### Calculated elastic constant C44, Young's modulus and maximum zone-centre phonon frequency without LO shift of crystals of two elements

In this example we look at 7 crystals of two elements. For each of them the table gives the elastic constant C44, Young's modulus and maximum zone-centre phonon frequency without LO shift, all calculated with MACE-MPA-0 using MACE 0.3.16.

\begin{tabular}{lrrr}
\hline
crystal & C44 (GPa) & Young's modulus (GPa) & max. phonon at Γ, no LO shift (cm⁻¹) \\
\hline
TaB2 (P6/mmm) & 287.42 & 508.9 & 740 \\
Ti2N (rutile) & 125.34 & 288.6 & 565 \\
FePd3 (Cu3Au type) & 110.87 & 208.4 & 207 \\
MgRh (CsCl type) & 70.28 & 145.7 & 248 \\
HfC (zinc blende) & 64.49 & 130.2 & 383 \\
MnPd (CsCl type) & 89.06 & 115.8 & 184 \\
Hg3P2 (Pn-3m) & 12.02 & 34.3 & 203 \\
\hline
\end{tabular}

The maximum zone-centre phonon frequency without LO shift and the Young's modulus generally go up together here: where the maximum zone-centre phonon frequency without LO shift is higher, the Young's modulus is usually higher too. An exception can be found in HfC and FePd3. With 383 cm⁻¹, HfC has a higher maximum zone-centre phonon frequency without LO shift than FePd3 with 207 cm⁻¹, yet its Young's modulus (130.2 GPa) is lower than the Young's modulus of FePd3 (208.4 GPa). Of all the crystals listed, TaB2 has the highest maximum zone-centre phonon frequency without LO shift (740 cm⁻¹) and MnPd the lowest (184 cm⁻¹).